**Effective electron mass and band gap for a set of crystals of three elements**

For 6 crystals of three elements, the effective electron mass and band gap were calculated with WC, using Elk, and are collected in the table below. The structures used here come from an earlier relaxation with PBEsol. The mean atomic mass in the table is fixed by the formula of each crystal, so no calculation is needed for it.

| crystal | electron mass (mₑ) | mean atomic mass (u) | band gap (eV) |
|---|---|---|---|
| CaPbF4 (R-3m) | 0.583 | 53.9 | 4.54 |
| NaTlI2 (P4/mmm) | 0.436 | 120.3 | 1.82 |
| ZnSiN2 (R-3m) | 0.428 | 30.4 | 2.24 |
| CaMg2Sb2 (P-3m1) | 0.296 | 66.4 | 0.71 |
| InBN2 (P-4m2) | 0.157 | 38.4 | 0.77 |
| ScInN2 (P4/mmm) | 0.111 | 46.9 | 0.55 |

With 4.54 eV, the band gap of CaPbF4 is the largest in the table. The band gap of ScInN2, 0.55 eV, is the smallest. Crystals with a larger effective electron mass tend to have a larger band gap as well, though not without exception. An exception can be seen in NaTlI2 and ZnSiN2. With an effective electron mass of 0.436 mₑ against 0.428 mₑ, NaTlI2 has the larger effective electron mass, and still its band gap is smaller: 1.82 eV against 2.24 eV for ZnSiN2.